Results for crystals that contain germanium: calculated band gap and effective hole mass

Calculations with PW91 in GPAW provided the band gap and effective hole mass of 6 crystals that contain germanium, which are presented in the following table. Structural relaxation was carried out beforehand with a different method, r2SCAN.

| crystal | structure | band gap (eV) | hole mass (mₑ) |
|---|---|---|---|
| SiGeO4 | C2 | 4.216 | 3.040 |
| MgGeN2 | Pna2_1 | 2.879 | 0.569 |
| Ge2Sn6Te2Se5S | Pm | 0.788 | 0.804 |
| MgGeAs2 | Pna2_1 | 0.740 | 0.166 |
| GeSn2Te2Se | P3m1 | 0.376 | 0.309 |
| Ru2Ge3 | P-4c2 | 0.345 | 0.284 |

The band gap ranges from 0.345 eV for Ru2Ge3 to 4.216 eV for SiGeO4. In the majority of cases, the crystals of larger effective hole mass are also those of larger band gap. One departure from the trend concerns Ge2Sn6Te2Se5S and MgGeN2. With 0.804 mₑ against 0.569 mₑ, Ge2Sn6Te2Se5S has the larger effective hole mass, but its band gap (0.788 eV) is smaller than that of MgGeN2 (2.879 eV). It is known that PW91 usually gives band gaps smaller than those measured.